**Defect formation energy, maximum shift of a host atom and outward shift of the neighbours of point defects in crystals that contain thorium**

Below are the defect formation energy, maximum shift of a host atom and outward shift of the neighbours for 11 point defects in crystals that contain thorium. All values come from PBEsol calculations that I ran in the unnamed code.

| crystal | crystal structure | defect | defect formation energy (eV) | max. shift of a host atom (Å) | mean outward shift of neighbours (Å) |
|---|---|---|---|---|---|
| ThZn4 | I4/mmm | Zn vacancy (5-fold site), −1.5% biaxial strain in the (001) plane, cell of 24 atoms | 1.075 | 0.355 | -0.25 |
| ThAl2 | P6/mmm | Al vacancy, cell of 35 atoms | 2.026 | 0.161 | -0.16 |
| Th2SeN2 | I4/mmm | Th vacancy, cell of 24 atoms | 12.059 | 0.165 | 0.12 |
| ThRu2Ge2 | I4/mmm | Ru-on-Th antisite, cell of 25 atoms | 5.138 | 0.138 | 0.00 |
| ThRu2 | I4_1/amd | Ru-on-Th antisite, +1% biaxial strain in the (001) plane, cell of 24 atoms | 3.010 | 0.218 | -0.11 |
| ThAl8Pd4 | I4/mmm | Th-on-Pd antisite, cell of 26 atoms | 4.930 | 0.916 | 0.22 |
| ThCu2Si2 | I4/mmm | Cu vacancy, cell of 24 atoms | 1.087 | 0.093 | -0.09 |
| Th3Y | Cu3Au type | Th vacancy, cell of 31 atoms | 1.965 | 0.041 | -0.01 |
| ThCoSi3 | I4mm | Co vacancy, cell of 24 atoms | 3.039 | 0.089 | -0.08 |
| ThSbTe | P4/nmm | Te-on-Th antisite, cell of 24 atoms | 3.446 | 0.102 | 0.05 |
| ThRhSi3 | I4mm | Si-on-Rh antisite, cell of 25 atoms | 3.747 | 0.101 | 0.10 |

I see a tendency for the outward shift of the neighbours to follow the defect formation energy: where the defect formation energy is higher, the outward shift of the neighbours is mostly larger too. An example against the trend: the Al vacancy in ThAl2 has a higher defect formation energy than the Cu vacancy in ThCu2Si2, 2.026 eV compared with 1.087 eV, and still a smaller outward shift of the neighbours, -0.16 Å compared with -0.09 Å. The Ru-on-Th antisite in ThRu2Ge2 and the Si-on-Rh antisite in ThRhSi3 do not follow the tendency either. With 5.138 eV against 3.747 eV, the Ru-on-Th antisite in ThRu2Ge2 has the higher defect formation energy, but its outward shift of the neighbours is smaller, at 0.00 Å compared with 0.10 Å for the Si-on-Rh antisite in ThRhSi3. The Th-on-Pd antisite in ThAl8Pd4 has the largest outward shift of the neighbours in the table, at 0.22 Å, and the Zn vacancy in ThZn4 the smallest outward shift of the neighbours, at -0.25 Å.

All defects here are neutral. Their energies refer to atoms exchanged with the pure elements.